### Calculated volume per atom and density for crystals that contain hafnium

Each row of the table is one of 12 crystals that contain hafnium. The columns hold volume per atom and density, and these were computed in VASP 6.6.1 with PBE.

| crystal | structure | volume per atom (Å³) | density (g/cm³) |
|---|---|---|---|
| HfTa3C4 | C2/m | 11.504 | 13.882 |
| Hf3TiN4 | Cmmm | 11.221 | 11.827 |
| HfIrSi2 | Pmn2_1 | 15.391 | 11.514 |
| HfPbO3 | Pnma | 14.117 | 10.203 |
| ZrHfCo6B | P4mm | 12.089 | 9.678 |
| ZrHfC2 | R-3m | 12.803 | 9.524 |
| Hf3SnPb2O9 | P4/mmm | 14.271 | 9.406 |
| HfAlN2 | P-3m1 | 10.395 | 9.325 |
| HfWSi2O8 | Pm | 9.985 | 7.573 |
| HfGe5N8 | F-43m | 10.881 | 7.125 |
| HfSiGe2O8 | Pmmm | 10.139 | 6.549 |
| Li6Hf2Se7 | C2/c | 21.609 | 4.874 |

- HfTa3C4 has the highest density in the table, 13.882 g/cm³. At the other end, Li6Hf2Se7 has the lowest density, 4.874 g/cm³.
- Knowing the density of a crystal here tells us little about its volume per atom. The two are not clearly related.
- Density is mass per volume, and per atom this reads as mean atomic mass divided by volume per atom. In u and Å³ the ratio is multiplied by 1.6605 to give g/cm³.

PBE usually gives volumes slightly larger than measured ones. The densities are therefore slightly too low.